Table of formation energy and volume per atom for crystals that contain niobium

For 10 crystals that contain niobium, the formation energy and volume per atom given here come from PET-OMAD-S calculations run in UPET.

```
crystal    structure  formation energy (eV/atom)  volume per atom (Å³)
Ti2Nb2CN3       Pmmm                       −1.42                10.134
NbW2CN2           C2                       −0.63                10.338
Zr2HfNbN4       Cmmm                       −1.77                11.361
Zr3NbC4        Pm-3m                       −0.89                12.221
NbRe2      CdI2 type                       −0.03                15.448
TaNbAl6         Amm2                       −0.37                15.614
Nb5Si3        I4/mcm                       −0.73                15.839
Ti3Nb           Amm2                        0.04                16.813
NbAg            Cmmm                        0.22                16.921
Zr2TiNb3       P-6m2                        0.17                18.725
```

Where the volume per atom is larger, the formation energy is mostly higher too. Zr3NbC4 and NbW2CN2 go against this tendency: Zr3NbC4 has the larger volume per atom (12.221 Å³ against 10.338 Å³), yet its formation energy is lower (−0.89 eV/atom against −0.63 eV/atom).